# Summary of minimum direct gaps in crystals of three elements

rev-vdW-DF2 calculations in VASP give the minimum direct gaps shown below for 9 crystals of three elements. Prior to these runs, each structure was relaxed with PBEsol. The column of mean atomic mass needs no calculation, since the formula fixes it.

<table>
<tr><th>crystal</th><th>structure</th><th>minimum direct gap (eV)</th><th>mean atomic mass (u)</th></tr>
<tr><td>TlAgTe</td><td>Pnma</td><td>0.683</td><td>146.62</td></tr>
<tr><td>CsGeBr3</td><td>R3m</td><td>0.590</td><td>89.05</td></tr>
<tr><td>Cs3Sb2Cl9</td><td>P321</td><td>2.286</td><td>68.66</td></tr>
<tr><td>HfSiC2</td><td>P3m1</td><td>1.039</td><td>57.65</td></tr>
<tr><td>SnSiO3</td><td>R-3</td><td>3.024</td><td>38.96</td></tr>
<tr><td>HfSi2O6</td><td>C222</td><td>4.990</td><td>36.74</td></tr>
<tr><td>KYF4</td><td>R-3m</td><td>7.182</td><td>34.00</td></tr>
<tr><td>Si2SnO6</td><td>C222</td><td>3.228</td><td>30.10</td></tr>
<tr><td>ScAlN2</td><td>R-3m</td><td>2.570</td><td>24.99</td></tr>
</table>

Values of minimum direct gap run from 0.590 eV (CsGeBr3) up to 7.182 eV (KYF4). Where the minimum direct gap is larger, the mean atomic mass is usually lower. Compared with ScAlN2, HfSi2O6 has a larger minimum direct gap (4.990 eV, 2.570 eV) and still a higher mean atomic mass (36.74 u, 24.99 u).